**Results for oxygen vacancies: defect formation energy, maximum shift of a host atom and outward shift of the neighbours**

The following values of defect formation energy, maximum shift of a host atom and outward shift of the neighbours were obtained from SevenNet-l3i5 calculations in SevenNet 0.13.0 for 11 oxygen vacancies.

```
crystal,crystal structure,defect,defect formation energy (eV),max. shift of a host atom (Å),mean outward shift of neighbours (Å)
Ge3PbO8,Immm,"O vacancy (site 1 of 3), cell of 23 atoms",1.6,0.91,-0.02
SiGeSn2O8,Cmm2,"O vacancy (site 3 of 4), cell of 23 atoms",4.0,0.66,-0.18
SiO2,Ima2,"O vacancy (site 3 of 3), cell of 47 atoms",5.4,0.41,-0.35
ZrHf2TaO8,Amm2,"O vacancy (site 6 of 6), cell of 23 atoms",4.4,0.36,-0.07
ZrHfGe2O8,I-4,"O vacancy (site 2 of 2), cell of 23 atoms",3.8,0.31,-0.31
MgAlGaO4,R3m,"O vacancy (next to 3 Ga), cell of 27 atoms",3.5,0.21,-0.21
Ba3MgNb2O9,P-3m1,"O vacancy (next to 1 Mg and 1 Nb), cell of 29 atoms",5.3,0.19,0.17
Y2TaNbO8,C2,"O vacancy (site 2 of 4), cell of 23 atoms",6.3,0.16,0.01
ZrO2,P4_2/nmc,"O vacancy, cell of 23 atoms",6.0,0.09,-0.05
HfO2,P4_2/nmc,"O vacancy, cell of 23 atoms",6.5,0.09,-0.04
ZrHfO4,Cmmm,"O vacancy (next to 2 Hf and 1 Zr), cell of 23 atoms",6.9,0.07,0.04
```

Of all crystals listed, the O vacancy in Ge3PbO8 has the largest maximum shift of a host atom (0.91 Å), while the O vacancy in ZrHfO4 has the smallest (0.07 Å). As a general tendency, the defect formation energy is lower where the maximum shift of a host atom is larger. An exception is found in the O vacancy in SiO2 and the O vacancy in MgAlGaO4: although the maximum shift of a host atom of the O vacancy in SiO2 is larger (0.41 Å against 0.21 Å), its defect formation energy is higher than that of the O vacancy in MgAlGaO4 (5.4 eV against 3.5 eV). Among the crystals listed, 3 contain germanium. Their mean maximum shift of a host atom is 0.63 Å, compared with 0.20 Å for the rest.

The defect energies are for neutral defects, with atoms exchanged with the pure elements.